Computed lattice parameter a, density and elastic constant C11 of crystals with the rock-salt structure

The following lattice parameter a, density and elastic constant C11 values were obtained from SevenNet calculations with SevenNet-0. The set comprised 9 crystals with the rock-salt structure.

```
crystal   a (Å)  density (g/cm³)  C11 (GPa)
RbCl     6.7126             2.66         27
LaAs     6.1798             6.02        128
GeTe     6.0082             6.13        169
ZrP      5.3024             5.44        300
NbGe     5.2076             7.79        284
CuCl     5.1070             4.94         52
ZrC      4.7228             6.51        517
WC       4.3938            15.34        382
TiN      4.2531             5.34        645
```

Crystals with a higher elastic constant C11 generally had a smaller lattice parameter a. GeTe and CuCl went against this trend. GeTe had the higher elastic constant C11 of the two (169 GPa against 52 GPa), yet its lattice parameter a was larger: 6.0082 Å against 5.1070 Å.